### Computed defect formation energy, maximum gap near the Fermi level, maximum shift of a host atom and outward shift of the neighbours for a set of point defects in crystals that contain germanium

The defect formation energy, maximum gap near the Fermi level, maximum shift of a host atom and outward shift of the neighbours shown for these 10 point defects in crystals that contain germanium are calculated values, obtained with r2SCAN in VASP 6.6.1.

| crystal | crystal structure | defect | defect formation energy (eV) | max. gap near the Fermi level (eV) | max. shift of a host atom (Å) | mean outward shift of neighbours (Å) |
|---|---|---|---|---|---|---|
| ZnGeP2 | I-42d | Zn-on-Ge antisite, cell of 32 atoms | 1.11 | 1.3 | 0.062 | 0.02 |
| Si5Ge2C | I-4 | Ge-on-Si antisite (next to 1 C), cell of 32 atoms | 0.27 | 0.5 | 0.062 | 0.06 |
| SiGe3 | C2/m | Ge vacancy (next to 2 Ge and 2 Si), cell of 31 atoms | 3.52 | 0.2 | 0.352 | −0.24 |
| HfGeO4 | Cmmm | O vacancy (next to 1 Ge and 2 Hf), cell of 23 atoms | 5.65 | 2.3 | 0.534 | −0.12 |
| SiGeO4 | P2_1/c | O vacancy (next to 1 Ge and 2 Si), cell of 35 atoms | 5.75 | 3.4 | 0.301 | −0.03 |
| Si4Ge3 | Cm | Si-on-Ge antisite (site 1 of 6), cell of 28 atoms | 0.02 | 0.7 | 0.039 | −0.04 |
| Si7Ge | Pm | Ge-on-Si antisite (site 1 of 7), cell of 32 atoms | 0.05 | 0.5 | 0.037 | 0.04 |
| ZnGeN2 | R3m | N vacancy (next to 3 Ge and 1 Zn), cell of 27 atoms | 2.91 | 0.7 | 0.065 | −0.03 |
| SiGe3O8 | Immm | O vacancy (site 1 of 3), cell of 35 atoms | 5.16 | 2.4 | 0.159 | −0.05 |
| Si3Ge3N8 | P-6 | N-on-Ge antisite, cell of 28 atoms | 7.77 | 0.8 | 0.340 | −0.19 |

As a rule, though not without exceptions, the outward shift of the neighbours is smaller where the maximum shift of a host atom is larger. The Zn-on-Ge antisite in ZnGeP2 and the Si-on-Ge antisite in Si4Ge3 do not fit the pattern. The maximum shift of a host atom of the Zn-on-Ge antisite in ZnGeP2, 0.062 Å, is larger than that of the Si-on-Ge antisite in Si4Ge3, 0.039 Å, but its outward shift of the neighbours is larger: 0.02 Å versus −0.04 Å. At the top stands the Ge-on-Si antisite in Si5Ge2C, whose outward shift of the neighbours of 0.06 Å is the largest in the table. At the other end lies the Ge vacancy in SiGe3, at −0.24 Å.